The table lists the degrees of spin polarisation near the Fermi level of 18 crystals of four elements, calculated with rSCAN in VASP. The structures used here were first relaxed with r2SCAN. The column of mean atomic mass comes from the chemical formula alone.

```
crystal	degree of spin polarisation (%)	mean atomic mass (u)
BaFe2SnO6 (P4/mmm)	35.33	46.4
Fe5Ni2Pd2Pt (P4mm)	60.40	80.5
TiFeNiPt (P4mm)	65.71	89.4
Hf2Cr3CN4 (R-3m)	13.34	58.1
BaY2FeO6 (R-3)	100.00	46.7
AlRuBi2O6 (R-3m)	99.99	64.2
In2CuGeO6 (P-6m2)	46.91	46.2
KRu2BiO6 (Imm2)	98.68	54.6
FeCoNiPt (P4mm)	52.84	92.1
Ba2NbRuO6 (P4/mmm)	71.16	56.5
FeRuBi2O6 (R-3m)	100.00	67.1
AlIn2RuO6 (R-3)	99.46	45.4
MnFeNiPt (P4mm)	64.75	91.1
RbV2BiO6 (I-42m)	99.99	49.2
ZrCr2MoN4 (P3m1)	14.17	43.4
Fe5Co2Ni2Pt (P4mm)	61.20	71.0
SrMnInO4 (I4mm)	73.30	45.9
AlRuBi2O6 (R-3)	99.87	64.2
```

Although FeRuBi2O6 and AlIn2RuO6 are close in degree of spin polarisation near the Fermi level (100.00 % and 99.46 %), the mean atomic mass of FeRuBi2O6 is 67.1 u and that of AlIn2RuO6 is 45.4 u. In this set, the degree of spin polarisation near the Fermi level is no guide to the mean atomic mass. Mean degree of spin polarisation near the Fermi level: 99.71 % for the 5 crystals that contain bismuth, 58.35 % for the rest.